Table of maximum atomic spin moment, mean nearest-neighbour distance and density for crystals of space group Pm-3m

We calculate the maximum atomic spin moment, mean nearest-neighbour distance and density of 10 crystals of space group Pm-3m with PBEsol in the unnamed plane-wave code, and the table below gives the results. The formula alone gives the mean atomic mass, so this column is not a calculated result.

| crystal | mean atomic mass (u) | max. spin moment of an atom (μB) | mean nearest-neighbour distance (Å) | density (g/cm³) |
|---|---|---|---|---|
| ErRh3C | 98 | 2.7 | 2.2262 | 11.66 |
| CoRu2Sn | 95 | 2.0 | 2.5911 | 11.08 |
| LaNd3S4 | 87 | 3.3 | 2.8563 | 6.23 |
| LaHo3N4 | 86 | 3.8 | 2.4716 | 9.48 |
| Ho3YN4 | 80 | 3.9 | 2.4095 | 9.49 |
| HoY3N4 | 61 | 3.9 | 2.4215 | 7.13 |
| ZnNi3O4 | 38 | 0.9 | 2.0755 | 7.09 |
| EuB6 | 31 | 6.6 | 1.8533 | 5.12 |
| NdB6 | 30 | 3.3 | 1.8388 | 4.99 |
| CeB6 | 29 | 0.5 | 1.8204 | 4.97 |

In this table, maximum atomic spin moment and mean nearest-neighbour distance show no clear relation. Of all entries, EuB6 shows the largest maximum atomic spin moment (6.6 μB) and CeB6 the smallest maximum atomic spin moment (0.5 μB).